The formation energy, Poisson's ratio, maximum zone-centre phonon frequency without LO shift and longitudinal speed of sound given below for 11 crystals that contain oxygen were obtained from MACE-MPA-0 calculations performed with MACE 0.3.16.

| crystal | formation energy (eV/atom) | Poisson's ratio | max. phonon at Γ, no LO shift (cm⁻¹) | longitudinal speed of sound (km/s) |
|---|---|---|---|---|
| SnSiO4 (Cc) | −2.21 | 0.2219 | 1032.6 | 3.725 |
| Mg3Al2SnO8 (Cm) | −2.72 | 0.3081 | 673.7 | 7.978 |
| NaLaRu2O6 (Amm2) | −1.81 | 0.3177 | 609.4 | 5.804 |
| SnPb3O (Pm-3m) | −0.37 | 0.3763 | 85.0 | 3.012 |
| SiGeSn2O8 (Cmmm) | −1.97 | 0.2626 | 780.2 | 7.722 |
| Mg3GaInO6 (R3m) | −2.38 | 0.3278 | 607.3 | 6.712 |
| TiSiO4 (Pmc2_1) | −3.05 | 0.0005 | 1068.0 | 4.309 |
| Ti4In2CO (P-3m1) | −1.04 | 0.2976 | 520.3 | 5.975 |
| Zn6CuO7 (Imm2) | −1.41 | 0.3756 | 500.5 | 5.584 |
| MgPbO3 (R3c) | −1.76 | 0.2763 | 602.6 | 5.293 |
| BaPO3 (P2_1/c) | −2.79 | 0.3140 | 1023.5 | 3.839 |

The values of Poisson's ratio span the interval between 0.0005, for TiSiO4, and 0.3763, for SnPb3O. As a rule, though not in every case, the maximum zone-centre phonon frequency without LO shift is lower for crystals whose Poisson's ratio is higher.

NaLaRu2O6 and Ti4In2CO provide a counterexample. The Poisson's ratio of NaLaRu2O6 is higher (0.3177 against 0.2976), but the maximum zone-centre phonon frequency without LO shift of NaLaRu2O6 is higher (609.4 cm⁻¹ against 520.3 cm⁻¹). The 3 crystals that contain silicon have a mean Poisson's ratio of 0.1617, compared with 0.3242 for the remainder. With a Poisson's ratio of 0.3177 for NaLaRu2O6 and 0.3140 for BaPO3, the two crystals are almost equal in this respect, but the maximum zone-centre phonon frequency without LO shift is 609.4 cm⁻¹ for NaLaRu2O6 and 1023.5 cm⁻¹ for BaPO3.